**Band gaps: calculated values for crystals of space group P3m1 that contain sulfur**

For 10 crystals of space group P3m1 that contain sulfur, the band gaps were calculated with LDA in GPAW. The results are listed in the table below. The structures used here come from an earlier relaxation with PBE. No calculation is involved in the mean atomic mass, which follows from the composition given by the formula.

```
crystal    mean atomic mass (u)  band gap (eV)
CdHg2S3                     102            0.0
InAgSO                       68            0.0
Zn3SeS2                      57            1.2
Mg2ZnTe2S                    67            0.4
Mg3HgS4                      50            1.0
MgZn2SeS2                    50            1.4
K2NaNb3S9                    45            0.4
ZnHg2SeS2                   102            0.0
Mg8SeS7                      31            2.4
ZnHgSeS                      94            0.0
```

The 4 crystals that contain magnesium have a mean band gap of 1.3 eV. For the others the mean is 0.3 eV. Crystals with a higher mean atomic mass tend to have a smaller band gap. The tendency does not hold for Zn3SeS2 and K2NaNb3S9. The mean atomic mass of Zn3SeS2, 57 u, is higher than that of K2NaNb3S9, 45 u, but its band gap, 1.2 eV, is larger than the 0.4 eV of K2NaNb3S9.

Measured band gaps are usually larger than those calculated with LDA.